### Data: distance to the site's neighbours and substitution energy of point defects in crystals that contain sulfur

Calculated distance to the site's neighbours and substitution energy of 10 point defects in crystals that contain sulfur are given below. Method: r2SCAN. Program: unnamed code.

```
crystal,crystal structure,defect,mean distance to neighbours (Å),substitution energy (eV)
ScTlS2,P6_3/mmc,"Cd-doped, +1% biaxial strain in the (0001) plane, cell of 32 atoms",2.68,5.0
CuInS2,I-42d,"Se-doped, cell of 32 atoms",2.78,2.5
Cu2ZnSnS4,I-4,"Pt-doped, cell of 32 atoms",2.36,2.4
MgZn3Hg2S6,Cm,"Cu-doped, cell of 24 atoms",2.29,1.9
Zn5Se2S3,I-4m2,"Ga-doped, cell of 50 atoms",2.46,1.8
In4SeS3,Pm,"Br-doped, cell of 32 atoms",2.91,0.6
Co2NiS4,I4_1/amd,"Si-doped, cell of 28 atoms",2.29,-0.3
Na3SbSeS3,R3m,"Mo-doped, cell of 32 atoms",2.28,-0.6
Zr2HfTaS8,–,"Y-doped, sheet, cell of 24 atoms",2.69,-0.8
Cu2GeS3,Imm2,"In-doped, cell of 30 atoms",2.48,-0.9
```

The data show no clear dependence of distance to the site's neighbours on substitution energy. Br-doped In4SeS3 has the largest distance to the site's neighbours in the table (2.91 Å), Mo-doped Na3SbSeS3 the smallest (2.28 Å). The 3 crystals that contain zinc have a mean distance to the site's neighbours of 2.37 Å, the others one of 2.59 Å.

Charge state: neutral. Reference for atoms added or removed: the pure elements.